**Density of states near the Fermi level, transverse speed of sound, elastic constant C44 and elastic constant C13 across crystals of two elements**

For 7 crystals of two elements, the density of states near the Fermi level, transverse speed of sound, elastic constant C44 and elastic constant C13 were calculated with r2SCAN. The calculations were run in the unnamed plane-wave code, and the results are collected in the table below.

```
crystal  structure  DOS within 0.2 eV of the Fermi level (states/eV per atom)  transverse speed of sound (km/s)  C44 (GPa)  C13 (GPa)
IrRu         P-3m1                                                      0.941                               3.1      114.3      212.0
PtSn     NiAs type                                                      0.346                               1.9       63.2       92.7
PdRu         P-3m1                                                      1.282                               2.6       50.6      150.0
AlP      NiAs type                                                      0.126                               4.3       41.4       63.0
PtBi     NiAs type                                                      0.452                               1.5       32.7       85.0
PtSb     NiAs type                                                      0.442                               1.6       25.6       99.2
AuSn     NiAs type                                                      0.311                               1.4       25.5       61.5
```

The table shows a tendency for the transverse speed of sound to grow as the elastic constant C44 grows. PtSn and AlP run against this tendency. PtSn has the higher elastic constant C44 (63.2 GPa against 41.4 GPa), yet its transverse speed of sound is lower (1.9 km/s against 4.3 km/s). The 3 crystals that contain platinum have a mean transverse speed of sound of 1.7 km/s. For the others, the mean is 2.9 km/s.